For 9 crystals that contain arsenic, the formation energy, minimum optical phonon frequency and lattice thermal conductivity at 300 K were calculated with PBEsol using the unnamed code, and the results are given below.

```
crystal,formation energy (eV/atom),min. optical phonon at Γ (cm⁻¹),lattice thermal conductivity at 300 K (W/(m K))
Ga2InAs3 (Imm2),-0.26,57,17.7
AlGa2In2As5 (R3m),-0.26,34,14.8
Al2In2SbAs3 (Amm2),-0.23,34,13.5
GaIn2As3 (I-4m2),-0.22,48,14.8
Al2In2BiAs3 (Amm2),-0.17,15,7.1
Ga3InSb2As2 (P3m1),-0.15,36,14.7
AlGa3Bi2As2 (Cmm2),-0.08,39,9.7
Cd2GeSnAs4 (I-4),-0.07,41,6.6
CuGeAsTe (R3m),0.00,45,11.2
```

On average, the formation energy is -0.21 eV/atom for the 6 crystals that contain indium and -0.05 eV/atom for the rest. Crystals with a higher formation energy mostly have a lower lattice thermal conductivity at 300 K. CuGeAsTe goes against this tendency: its formation energy is higher than that of Al2In2BiAs3 (0.00 eV/atom against -0.17 eV/atom), yet its lattice thermal conductivity at 300 K is higher (11.2 W/(m K) against 7.1 W/(m K)).